## Table of ionisation energy, electron affinity and band gap for films that contain silicon

Using SIESTA at the LDA level, the ionisation energy, electron affinity and band gap were obtained for 10 films that contain silicon. They are listed below. The crystal structures had previously been relaxed with PBE.

| crystal | crystal structure | film | ionisation energy (eV) | electron affinity (eV) | band gap (eV) |
|---|---|---|---|---|---|
| ZrSiO4(001) | I4_1/a | 10.6 Å | 7.652 | 3.79 | 3.87 |
| Sc2Si2O7(110) | C2/m | 15.4 Å | 7.373 | 3.56 | 3.81 |
| MgSiN2(010) | Pna2_1 | 16.2 Å | 5.609 | 2.54 | 3.07 |
| Si3N4(0001) | P6_3/m | 5.9 Å | 6.316 | 4.12 | 2.20 |
| SiGe4(001) | C2/m | 5.5 Å, H-capped | 5.266 | 3.19 | 2.07 |
| SiGe(11-20) | R-3m | 4.0 Å, H-capped | 5.109 | 3.07 | 2.04 |
| Si3Sn(11-20) | R3m | 6.1 Å, H-capped | 4.928 | 3.53 | 1.40 |
| Si5Sn(11-20) | P3m1 | 8.0 Å, H-capped | 4.762 | 3.63 | 1.13 |
| Si2Sn(100) | I-4m2 | 6.2 Å, H-capped | 4.690 | 3.75 | 0.94 |
| Si2Ge5C3(11-20) | R3m | 6.9 Å | 4.717 | 4.54 | 0.17 |

Crystals with a larger band gap mostly have a higher ionisation energy as well. Compare MgSiN2(010) with Si3N4(0001): the band gap is 3.07 eV and 2.20 eV respectively, so MgSiN2(010) has the larger band gap, yet its ionisation energy is lower (5.609 eV against 6.316 eV). Splitting the table, the 3 crystals that contain tin average 4.793 eV in ionisation energy, while the others average 6.006 eV.